## Calculated density of states near the Fermi level and Fermi velocity of crystals of three elements

Using Quantum ESPRESSO 7.5 with LDA, I obtained density of states near the Fermi level and Fermi velocity for 14 crystals of three elements. These are listed in the table. For the structures, I used those obtained earlier by relaxation with PBE+D3(BJ). Unlike the other values, the mean atomic mass follows from the formula alone.

| crystal | DOS within 0.2 eV of the Fermi level (states/eV per atom) | mean Fermi velocity (×10⁵ m/s) | mean atomic mass (u) |
|---|---|---|---|
| VAsBr (P3m1) | 1.02 | 2.28 | 69 |
| VTeSe (P3m1) | 0.93 | 2.64 | 86 |
| TaPF (P3m1) | 0.66 | 3.69 | 77 |
| ZrTiBr2 (P3m1) | 0.61 | 1.83 | 75 |
| InAuO2 (P3m1) | 0.54 | 1.12 | 86 |
| TaSeS (P3m1) | 0.50 | 5.31 | 97 |
| TaSbCl (P3m1) | 0.44 | 5.21 | 113 |
| ZnGeN2 (P-6m2) | 0.39 | 3.41 | 42 |
| ZnSiN2 (P-6m2) | 0.27 | 5.17 | 30 |
| TiSeS (P3m1) | 0.27 | 3.71 | 53 |
| ZrTeSe (P3m1) | 0.27 | 4.28 | 99 |
| HgSiSb2 (R3m) | 0.26 | 9.19 | 118 |
| B2SbN (Cmm2) | 0.24 | 6.51 | 39 |
| HfTeSe (P3m1) | 0.23 | 4.26 | 128 |

The largest value of Fermi velocity in this set, 9.19 ×10⁵ m/s, is that of HgSiSb2. The smallest, 1.12 ×10⁵ m/s, is that of InAuO2. In most cases a higher density of states near the Fermi level goes along with a lower Fermi velocity. TaSeS and TiSeS are an exception. TaSeS has the higher density of states near the Fermi level (0.50 states/eV per atom against 0.27 states/eV per atom). Yet its Fermi velocity is higher, at 5.31 ×10⁵ m/s against 3.71 ×10⁵ m/s. Comparing VTeSe with InAuO2 gives another exception. VTeSe has the higher density of states near the Fermi level, 0.93 states/eV per atom compared with 0.54 states/eV per atom. Its Fermi velocity, however, is higher, with 2.64 ×10⁵ m/s for VTeSe and 1.12 ×10⁵ m/s for InAuO2. I separated the 3 crystals that contain antimony from the rest. Their mean Fermi velocity is 6.97 ×10⁵ m/s, that of the rest 3.43 ×10⁵ m/s.